We calculated distance to the site's neighbours, change in volume per atom and substitution energy for 12 silicon-doped crystals with SevenNet-0+D3(BJ), using SevenNet 0.13.0, and put the results in the table below.

```
crystal	crystal structure	defect	mean distance to neighbours (Å)	change in volume (%)	substitution energy (eV)
Al2GaInO6	R3	Si-doped, cell of 40 atoms	1.8640	-2.4	-1.949
Sc2GaN3	P-3m1	Si-doped, cell of 24 atoms	2.0231	-2.3	-0.654
Na7Al3O8	P-1	Si-doped, cell of 36 atoms	1.6615	0.2	0.209
Ga2SbAs	P3m1	Si-doped, cell of 36 atoms	2.4240	-1.5	0.376
RbZn4As3	P4/mmm	Si-doped, cell of 32 atoms	2.5377	-1.6	0.527
Al2GaSb3	I-4m2	Si-doped, cell of 30 atoms	2.4540	-1.5	0.683
In3AgP2Te2	P-4m2	Si-doped, cell of 32 atoms	2.5774	0.8	0.931
AlIn2AsP2	P3m1	Si-doped, cell of 24 atoms	2.5498	0.0	1.056
Al2CdS4	I-4	Si-doped, cell of 35 atoms	2.1548	-0.6	1.234
Al4GaP5	R3m	Si-doped, cell of 30 atoms	2.4080	0.8	1.724
Al3GaO6	R3	Si-doped, cell of 40 atoms	1.8346	-0.5	2.173
Sc4AlN5	R-3m	Si-doped, cell of 40 atoms	2.4332	3.8	7.242
```

Roughly speaking, crystals with a larger change in volume per atom tend to have a higher substitution energy too. It doesn't hold for Si-doped In3AgP2Te2 compared with Si-doped Al3GaO6. Its change in volume per atom is larger (0.8 % against -0.5 %), yet its substitution energy, at 0.931 eV, is lower than that of Si-doped Al3GaO6, at 2.173 eV. We treat the defects as neutral, with energies for atoms exchanged with the pure elements.